**Crystals that contain tungsten: mean nearest-neighbour distance and density**

We have now calculated the mean nearest-neighbour distance and density for 10 crystals that contain tungsten, using PET-MAD-S 1.6 in UPET 0.3.1, and the results are collected in the table. The mean atomic mass is not a calculated result. It follows directly from the formula.

| crystal | mean nearest-neighbour distance (Å) | mean atomic mass (u) | density (g/cm³) |
|---|---|---|---|
| TaNbW2 (Pm) | 2.7725 | 160.38 | 15.748 |
| WPb2 (P6_222) | 2.9971 | 199.41 | 14.935 |
| CuRuWMo (Pmm2) | 2.6822 | 111.10 | 13.026 |
| V2W3N5 (P-6m2) | 2.1296 | 72.34 | 12.592 |
| W2Mo5N7 (P-6m2) | 2.1616 | 67.53 | 11.095 |
| NbWCN (Pm) | 2.0016 | 75.69 | 9.768 |
| VW2Si3Ge3 (Cm) | 2.5880 | 80.09 | 9.557 |
| MgWO4 (P2/c) | 1.8718 | 45.36 | 6.910 |
| CaWO4 (I4_1/a) | 1.8972 | 47.99 | 6.118 |
| CrW2MoO12 (Imm2) | 1.7587 | 44.23 | 5.260 |

Where the mean nearest-neighbour distance is larger, the density is usually higher too. The trend does not hold for VW2Si3Ge3 compared with V2W3N5. With 2.5880 Å against 2.1296 Å, VW2Si3Ge3 has the larger mean nearest-neighbour distance, but its density of 9.557 g/cm³ is lower than that of V2W3N5, which is 12.592 g/cm³. Of the crystals in the table, TaNbW2 has the highest density, at 15.748 g/cm³, and CrW2MoO12 the lowest, at 5.260 g/cm³.